Density, formation energy and volume per atom of crystals of space group R3m

For 15 crystals of space group R3m, the density, formation energy and volume per atom listed here come from calculations with PET-OMat-S+D3(BJ), carried out in UPET 0.3.1. One column stands apart: the mean atomic mass is read off the formula, not obtained from the calculations.

```
crystal	density (g/cm³)	mean atomic mass (u)	formation energy (eV/atom)	volume per atom (Å³)
Y4CdAs4S	4.2	80.0	-0.886	31.520
Al2Ga3Sb5	5.0	87.2	-0.074	28.952
GaInSbAs	5.5	95.3	-0.137	28.663
Al2TeSe	4.0	65.1	-0.435	27.366
AlGaSbAs	4.7	73.3	-0.198	26.055
BiSbSeS2	6.2	94.8	-0.391	25.560
MgCdSeS	4.0	61.9	-0.970	25.450
BiSb3S6	5.2	76.7	-0.373	24.254
ZnCdSeS	5.0	72.2	-0.677	23.886
Al4Se3S	3.3	47.1	-0.708	23.679
Ga2SeS	4.5	62.6	-0.630	22.893
Zn2SeS	4.8	60.4	-0.754	21.028
MgZn2S3	3.4	41.9	-1.071	20.390
LiInNCl	4.6	42.8	-0.816	15.441
ScAlN2	3.4	25.0	-1.529	12.364
```

At one end of the range stands Y4CdAs4S, whose volume per atom of 31.520 Å³ is the largest here. At the other end is ScAlN2, with 12.364 Å³. In most cases, the crystals with the higher mean atomic mass are also the ones with the larger volume per atom. The trend does not always hold. BiSb3S6 has a higher mean atomic mass than Al2TeSe (76.7 u against 65.1 u), yet its volume per atom is smaller: 24.254 Å³ compared with 27.366 Å³. The 3 crystals in the table that contain arsenic have a mean volume per atom of 28.746 Å³, compared with 22.605 Å³ for the rest.